With VASP 6.6.1, the outward shift of the neighbours, defect formation energy and density of states near the Fermi level were computed at the PBE level for 9 point defects in crystals that contain arsenic, which are collected in the following table.

| crystal | crystal structure | defect | mean outward shift of neighbours (Å) | defect formation energy (eV) | DOS within 0.4 eV of the Fermi level (states/eV per atom) |
|---|---|---|---|---|---|
| ScAs | rock salt | As vacancy, cell of 31 atoms | 0.1 | 0.22 | 0.263 |
| AlGaAsN | P3m1 | Ga-on-Al antisite (site 1 of 3), cell of 36 atoms | 0.7 | 0.52 | 0.161 |
| SrPd2As2 | P4/nmm | Pd vacancy (4-fold site), cell of 29 atoms | 0.0 | 1.10 | 0.501 |
| Hg2AsI | R3m | Hg-on-I antisite, cell of 28 atoms | 0.2 | 1.73 | 0.212 |
| TaWAs4 | Cm | As vacancy (next to 3 As, 2 Ta and 3 W), cell of 35 atoms | 0.0 | 1.91 | 0.367 |
| Al5GaAs2N4 | P3m1 | Al vacancy (site 4 of 5), cell of 35 atoms | 0.4 | 2.02 | 0.165 |
| Ga2SbAs | R3m | Ga vacancy (next to 3 As and 1 Sb), cell of 27 atoms | −0.2 | 2.51 | 0.304 |
| Ti2GaAs3 | P-6m2 | As vacancy (6-fold site), cell of 23 atoms | 0.1 | 3.23 | 0.581 |
| Na2Re2AsP | P4mm | P vacancy, +3% biaxial strain in the (001) plane, cell of 23 atoms | −0.3 | 3.60 | 0.604 |

In general, a higher density of states near the Fermi level goes with a smaller outward shift of the neighbours in this table, although the relation does not hold for every pair. Against this tendency, the outward shift of the neighbours of the As vacancy in Ti2GaAs3 (0.1 Å) is larger than that of the Ga vacancy in Ga2SbAs (−0.2 Å), even though the density of states near the Fermi level of the As vacancy in Ti2GaAs3 (0.581 states/eV per atom) is higher than that of the Ga vacancy in Ga2SbAs (0.304 states/eV per atom). The outward shift of the neighbours ranges from −0.3 Å for the P vacancy in Na2Re2AsP to 0.7 Å for the Ga-on-Al antisite in AlGaAsN.